## Calculated maximum zone-centre phonon frequency without LO shift, minimum optical phonon frequency and density for crystals of space group I4/mmm

For 13 crystals of space group I4/mmm I calculated the maximum zone-centre phonon frequency without LO shift, minimum optical phonon frequency and density with PET-OMat-S, using UPET 0.3.1, and collected the results below. Mean atomic mass is listed for reference. It follows from the formula.

| crystal | max. phonon at Γ, no LO shift (cm⁻¹) | min. optical phonon at Γ (cm⁻¹) | density (g/cm³) | mean atomic mass (u) |
|---|---|---|---|---|
| Pt3W | 168.53 | 99 | 20.621 | 192 |
| Zr2Au | 199.23 | 80 | 9.873 | 126 |
| Cu3Ir | 233.06 | 138 | 12.577 | 96 |
| Sn3SeS2 | 161.40 | −62 | 5.332 | 83 |
| Zn4SnSe5 | 172.73 | −84 | 6.084 | 78 |
| Hf2VRu2N5 | 622.18 | −183 | 10.716 | 68 |
| Mn8Cr | 257.04 | −95 | 8.076 | 55 |
| Sr2MnS4 | 291.07 | −50 | 3.708 | 51 |
| Nb4CrN5 | 568.00 | −152 | 7.665 | 49 |
| Al2AgS4 | 553.08 | −195 | 3.165 | 41 |
| LiCu2N2 | 892.57 | −101 | 5.592 | 32 |
| YAl4N5 | 805.66 | −165 | 4.396 | 27 |
| HfBe12 | 800.55 | 230 | 4.080 | 22 |

Maximum zone-centre phonon frequency without LO shift and mean atomic mass tend to move in opposite directions here. The crystals with a higher maximum zone-centre phonon frequency without LO shift mostly show a lower mean atomic mass. Compare Zr2Au and Sn3SeS2: Zr2Au has a maximum zone-centre phonon frequency without LO shift of 199.23 cm⁻¹ and Sn3SeS2 one of 161.40 cm⁻¹, so Zr2Au has the higher maximum zone-centre phonon frequency without LO shift. Its mean atomic mass is higher, though: 126 u for Zr2Au, 83 u for Sn3SeS2. A further exception: Cu3Ir has a higher maximum zone-centre phonon frequency without LO shift than Zn4SnSe5 (233.06 cm⁻¹ and 172.73 cm⁻¹), and still its mean atomic mass of 96 u is higher than the 78 u of Zn4SnSe5. The 4 crystals that contain nitrogen have a mean maximum zone-centre phonon frequency without LO shift of 722.10 cm⁻¹, the others one of 315.19 cm⁻¹. The highest maximum zone-centre phonon frequency without LO shift belongs to LiCu2N2 (892.57 cm⁻¹), the lowest to Sn3SeS2 (161.40 cm⁻¹). Heads-up on the table: negative phonon frequencies here mean imaginary ones. A structure that has them is not stable in this form.